### Results for crystals of four elements: calculated net spin moment per atom and volume per atom

Calculations with PBEsol in the unnamed code provided the net spin moment per atom and volume per atom of 9 crystals of four elements, which are presented in the following table.

\begin{tabular}{lrrr}
\hline
crystal & structure & net moment per atom (μB) & volume per atom (Å³) \\
\hline
LaYCo2O6 & P-3m1 & 0.4 & 12.8 \\
MnAlFePt & F-43m & 1.0 & 12.7 \\
Al6CoNiRu4 & Cmmm & 0.0 & 12.7 \\
VCo2SiGe & Cmcm & 0.1 & 12.6 \\
Mn2Fe3Ni4Pt3 & Pm & 1.4 & 12.2 \\
TiTa2NbCo8 & P3m1 & 0.3 & 12.1 \\
Hf2NbVN4 & C2/m & 0.0 & 10.5 \\
ZnCuGe2O6 & R3 & 0.1 & 9.8 \\
MnFe3Co4B4 & Amm2 & 0.8 & 8.5 \\
\hline
\end{tabular}

The largest volume per atom in the table belongs to LaYCo2O6, with 12.8 Å³. At the other end of the range lies MnFe3Co4B4, with 8.5 Å³. The data do not indicate a systematic dependence of the volume per atom on the net spin moment per atom.